Calculated values (r2SCAN, the unnamed code) of the substitution energy and distance to the site's neighbours are listed for 8 point defects in crystals that contain oxygen.

| crystal | crystal structure | defect | substitution energy (eV) | mean distance to neighbours (Å) |
|---|---|---|---|---|
| Mg3Nb6O11 | P-3m1 | As-doped, cell of 40 atoms | 6.2 | 2.50 |
| V2O5 | Pmmn | Se-doped, cell of 28 atoms | 3.2 | 2.12 |
| NbBr2O | – | In-doped, sheet, cell of 32 atoms | 2.7 | 2.09 |
| CdO | rock salt | S-doped, cell of 32 atoms | 1.9 | 2.52 |
| CoPtO2 | R-3m | Ag-doped, cell of 28 atoms | 0.8 | 2.10 |
| Ga3InO6 | Cm | F-doped, cell of 30 atoms | 0.6 | 2.12 |
| GeNi2O4 | spinel | Cr-doped, cell of 28 atoms | −1.0 | 2.02 |
| SnO2 | Pa-3 | Ta-doped, cell of 24 atoms | −2.8 | 2.02 |

In most cases, the crystal with the higher substitution energy also has the larger distance to the site's neighbours. In-doped NbBr2O and F-doped Ga3InO6 go against this. In-doped NbBr2O has the higher substitution energy (2.7 eV against 0.6 eV), yet its distance to the site's neighbours is smaller: 2.09 Å against 2.12 Å.

Each defect is neutral, and any atom added or removed is exchanged with its pure element.